Consider the following 6 sheets that contain tellurium. Their density of states near the Fermi level, mean nearest-neighbour distance and net spin moment per atom were calculated using the unnamed code at the rVV10 level, and the results are given in the table.

```
crystal	form	DOS within 0.2 eV of the Fermi level (states/eV per atom)	mean nearest-neighbour distance (Å)	net moment per atom (μB)
TiVP2Te6	single layer	0.62	2.56	0.31
VCr2Te4Se2	2 layers	0.54	2.60	0.63
VNi3Te8	single layer	0.62	2.62	0.14
MnGeTe3	single layer	0.63	2.66	0.67
CrTe2	2 layers	0.63	2.72	0.83
MgTiSnTe4	single layer	0.53	2.87	0.07
```

- Crystals with a higher density of states near the Fermi level tend, on the whole, to have a larger net spin moment per atom as well.
- Compare VNi3Te8 with VCr2Te4Se2. The density of states near the Fermi level of VNi3Te8 is higher (0.62 states/eV per atom against 0.54 states/eV per atom), while its net spin moment per atom is smaller (0.14 μB against 0.63 μB).
- The largest net spin moment per atom in the table belongs to CrTe2, at 0.83 μB, and the smallest to MgTiSnTe4, at 0.07 μB.